Calculated values: Debye temperature, elastic constant C44 and elastic constant C12 of crystals that contain tantalum

Below, 6 crystals that contain tantalum with their Debye temperature, elastic constant C44 and elastic constant C12, each value calculated at the GFN1-xTB level in tblite.

```
crystal	structure	elastic Debye temperature (K)	C44 (GPa)	C12 (GPa)
TaSi5C6	P3m1	682	75	122.6
TaSi3Ge4	P-43m	229	23	68.8
TaSi3Ge3C	P3m1	322	27	73.4
TaSi5C6	P31m	614	72	141.4
TaSi3Ge2C2	P3m1	295	22	66.0
TaNb6	I4/mmm	267	48	88.3
```

Elastic constant C44 ranges from 22 GPa for TaSi3Ge2C2 to 75 GPa for TaSi5C6 (P3m1). Crystals with a higher elastic constant C44 tend to have a higher elastic constant C12 as well, though not without exceptions. TaSi5C6 (P3m1) and TaSi5C6 (P31m) do not fit the tendency. The elastic constant C44 of TaSi5C6 (P3m1) is higher (75 GPa against 72 GPa), while its elastic constant C12 is lower (122.6 GPa against 141.4 GPa). For the 3 entries that contain germanium, the average elastic constant C44 comes to 24 GPa, and for the remainder to 65 GPa.